## Computed maximum atomic spin moment, surface energy and density of states near the Fermi level across films with (10-10) faces

We report the maximum atomic spin moment, surface energy and density of states near the Fermi level of 13 films with (10-10) faces. The values were obtained from PBEsol calculations in VASP 6.6.1.

| crystal | crystal structure | film | max. spin moment of an atom (μB) | surface energy (J/m²) | DOS within 0.2 eV of the Fermi level (states/eV per atom) |
|---|---|---|---|---|---|
| MnPdTe2(10-10) | P-3m1 | 3.6 Å | 3.90 | 0.52 | 0.64 |
| MnSb(10-10) | NiAs type | 10.3 Å | 3.23 | 1.05 | 0.62 |
| FePd(10-10) | R-3m | 6.2 Å | 3.01 | 2.01 | 0.92 |
| FeNi(10-10) | R-3m | 5.0 Å | 2.87 | 2.63 | 1.09 |
| CoRh(10-10) | R-3m | 6.0 Å | 1.92 | 2.64 | 1.68 |
| VSe(10-10) | NiAs type | 12.7 Å | 1.91 | 0.81 | 1.07 |
| Co3Ni2Ir(10-10) | P-3m1 | 6.6 Å | 1.86 | 2.65 | 1.53 |
| Co2Cu(10-10) | P-3m1 | 4.3 Å | 1.78 | 2.58 | 1.05 |
| Co3IrRu2(10-10) | P-3m1 | 4.5 Å | 1.71 | 2.89 | 1.44 |
| MgCo2(10-10) | P6_3/mmc | 8.2 Å | 1.60 | 1.77 | 1.03 |
| BaMoS3(10-10) | P6_3/mmc | 5.8 Å | 1.09 | 0.32 | 0.50 |
| Al6Co2NiRu3(10-10) | P-3m1 | 10.7 Å | 0.91 | 2.86 | 0.59 |
| InNi3(10-10) | P6_3/mmc | 4.6 Å | 0.40 | 1.53 | 1.31 |

Of all crystals listed, MnPdTe2(10-10) has the largest maximum atomic spin moment (3.90 μB), while InNi3(10-10) has the smallest maximum atomic spin moment (0.40 μB). The surface energy does not follow the maximum atomic spin moment in any clear way here. CoRh(10-10) and VSe(10-10) have nearly the same maximum atomic spin moment, 1.92 μB and 1.91 μB, but their surface energy differs clearly, 2.64 J/m² against 0.81 J/m².